### Exercise: comparing mean nearest-neighbour distance and Young's modulus across crystals of space group Cmmm

For this exercise, 7 crystals of space group Cmmm were calculated with PET-OMat-S in UPET 0.3.1, and the table gives their mean nearest-neighbour distance and Young's modulus. The mean atomic mass is taken from the formula, not computed in the calculations.

\begin{tabular}{lrrr}
\hline
crystal & mean nearest-neighbour distance (Å) & mean atomic mass (u) & Young's modulus (GPa) \\
\hline
Ta2NbC3 & 2.2341 & 81.8 & 439.1 \\
CoNi9Pt2 & 2.4929 & 81.4 & 234.1 \\
GeSnO4 & 1.9528 & 42.6 & 232.0 \\
TaNb3N4 & 2.1996 & 64.5 & 166.6 \\
MnZn6 & 2.6285 & 63.9 & 102.7 \\
Mg4Ni3Ag & 2.6804 & 47.6 & 85.2 \\
TiNb & 2.8292 & 70.4 & 70.3 \\
\hline
\end{tabular}

Here the mean nearest-neighbour distance and the Young's modulus tend to move in opposite directions. Not every pair follows this. Although Ta2NbC3 has a larger mean nearest-neighbour distance than GeSnO4 (2.2341 Å against 1.9528 Å), its Young's modulus is higher (439.1 GPa against 232.0 GPa).

With mean nearest-neighbour distances of 2.2341 Å and 2.1996 Å, Ta2NbC3 and TaNb3N4 are close in mean nearest-neighbour distance, but their Young's moduli (439.1 GPa and 166.6 GPa) are not. The highest Young's modulus in the table is that of Ta2NbC3, at 439.1 GPa. At the other end stands TiNb, with 70.3 GPa.